## Point defects in crystals that contain germanium: substitution energy and distance to the site's neighbours

Calculations with PBEsol in GPAW gave the substitution energy and distance to the site's neighbours of the 15 point defects in crystals that contain germanium in this table.

| crystal | crystal structure | defect | substitution energy (eV) | mean distance to neighbours (Å) |
|---|---|---|---|---|
| Sr2Ca2SiGe | Pmn2_1 | Y-doped, cell of 24 atoms | 0.16 | 2.93 |
| Mg2Ge | antifluorite | P-doped, cell of 24 atoms | -0.45 | 2.78 |
| Cu3Ge | P-6m2 | In-doped, cell of 36 atoms | 0.49 | 2.72 |
| Ge4P2BrCl | – | Te-doped, sheet, cell of 32 atoms | 1.72 | 2.68 |
| Ge | diamond | Sb-doped, cell of 32 atoms | 0.85 | 2.65 |
| Ge7Sn | P3m1 | Sb-doped, cell of 32 atoms | 0.41 | 2.64 |
| Ge4TeSe3 | R3m | P-doped, cell of 32 atoms | 0.23 | 2.64 |
| GeSnTeSe | R3m | P-doped, cell of 28 atoms | 0.69 | 2.53 |
| SiGe5 | P3m1 | As-doped, cell of 36 atoms | 0.38 | 2.52 |
| Si5Ge9 | R3m | Al-doped, cell of 42 atoms | 0.42 | 2.45 |
| Si4Ge3 | Imm2 | As-doped, cell of 28 atoms | 0.46 | 2.44 |
| SiGe2 | P3m1 | Ga-doped, cell of 36 atoms | 0.07 | 2.44 |
| Si2GeC | Pmm2 | Ga-doped, cell of 32 atoms | -0.31 | 2.43 |
| Si11Ge5 | Pm | Ga-doped, cell of 32 atoms | 0.39 | 2.41 |
| Si6Ge5Sn | P3m1 | Co-doped, cell of 36 atoms | 1.49 | 2.25 |

Sorting by substitution energy does not sort the crystals by distance to the site's neighbours in any clear way. Of these, Te-doped Ge4P2BrCl has the highest substitution energy (1.72 eV) and P-doped Mg2Ge the lowest substitution energy (-0.45 eV).

Neutral defects only, with energies for exchange of atoms with the pure elements.